Below are the lattice parameter a and density of 9 crystals with the rock-salt structure. The values come from SevenNet-0+D3(BJ) calculations done in SevenNet, not from measurement. The mean atomic mass is listed for reference and follows from the formula, not from any calculation.

```
crystal  a (Å)  density (g/cm³)  mean atomic mass (u)
GaN      4.249            7.250                  41.9
KBr      6.551            2.812                  59.5
MgSe     5.436            4.271                  51.6
BaSe     6.582            5.038                 108.2
SrSe     6.219            4.600                  83.3
MgO      4.202            3.607                  20.2
CaTe     6.304            4.445                  83.8
LiBr     5.364            3.737                  43.4
CaSe     5.871            3.908                  59.5
```

At the top of the range in lattice parameter a sits BaSe with 6.582 Å, and at the bottom MgO with 4.202 Å. The lattice parameter a and the mean atomic mass broadly follow each other in this table: where one is larger, the other is mostly higher. Compare KBr and SrSe: KBr has a larger lattice parameter a, 6.551 Å against 6.219 Å, and still its mean atomic mass of 59.5 u is lower than the 83.3 u of SrSe. The series MgSe 5.436 Å, CaSe 5.871 Å, SrSe 6.219 Å, BaSe 6.582 Å replaces one element by the next heavier member of its group, and the lattice parameter a grows each time.